# Table of volume per atom and longitudinal speed of sound for crystals that contain aluminium

The table lists the calculated volume per atom and longitudinal speed of sound of 12 crystals that contain aluminium. All values were obtained with MACE-MPA-0 in MACE 0.3.16.

| crystal | structure | volume per atom (Å³) | longitudinal speed of sound (km/s) |
|---|---|---|---|
| Ti4AlN5 | C2/m | 9.4 | 9.432 |
| MgAl4CdO8 | F-43m | 10.3 | 7.991 |
| TiAlCo4 | F-43m | 12.1 | 6.394 |
| ScNb2AlO8 | C222 | 12.9 | 7.095 |
| Al8CoNi4Ag | P2/m | 13.8 | 6.545 |
| Al5CoIr | Cm | 14.2 | 5.254 |
| Al8Cu3Ag | C222 | 15.7 | 5.538 |
| Ca4AlGa3Si4H4 | P3m1 | 17.0 | 5.947 |
| Al2AgAu | P-1 | 17.3 | 3.939 |
| Mn2AlGaIn2 | P4mm | 18.0 | 3.856 |
| Al3B2As3P2 | R3m | 18.8 | 6.108 |
| AlGa4As5 | Cm | 23.6 | 4.866 |

As a tendency, the crystals with the higher longitudinal speeds of sound have the smaller volumes per atom. Compared with Al5CoIr, Al3B2As3P2 has a higher longitudinal speed of sound (6.108 km/s against 5.254 km/s) but a volume per atom that is larger (18.8 Å³ against 14.2 Å³). This pair runs against the tendency. The volume per atom ranges from 9.4 Å³ for Ti4AlN5 to 23.6 Å³ for AlGa4As5.